### Computed lattice parameter a, Fermi velocity, density of states near the Fermi level and formation energy of crystals with the Heusler structure that contain platinum

Using Quantum ESPRESSO with PBEsol, I obtained lattice parameter a, Fermi velocity, density of states near the Fermi level and formation energy for 9 crystals with the Heusler structure that contain platinum. These are listed in the table.

```
crystal  a (Å)  mean Fermi velocity (×10⁵ m/s)  DOS within 0.2 eV of the Fermi level (states/eV per atom)  formation energy (eV/atom)
CuAgPt2   6.15                           3.009                                                        1.0                       0.118
CuPt2Pb   6.38                           6.984                                                        0.5                       0.054
CuHgPt2   6.25                           7.703                                                        0.3                       0.015
VGaPt2    6.15                           2.602                                                        1.2                      -0.394
PtWGe2    6.20                           6.613                                                        0.3                       0.100
YPt2Sn    6.72                           7.376                                                        0.5                      -0.889
LiPt2Sn   6.26                           7.865                                                        0.4                      -0.579
FeCoPt2   5.97                           2.423                                                        1.5                       0.037
TaPtRu2   6.20                           3.038                                                        1.3                      -0.047
```

Of all the crystals, YPt2Sn has the largest lattice parameter a, at 6.72 Å, and FeCoPt2 has the smallest, at 5.97 Å. On the whole, a higher Fermi velocity goes with a larger lattice parameter a in this table. This does not hold for CuHgPt2 and CuPt2Pb. Although CuHgPt2 has the higher Fermi velocity (7.703 ×10⁵ m/s against 6.984 ×10⁵ m/s), its lattice parameter a of 6.25 Å is smaller than that of CuPt2Pb, 6.38 Å.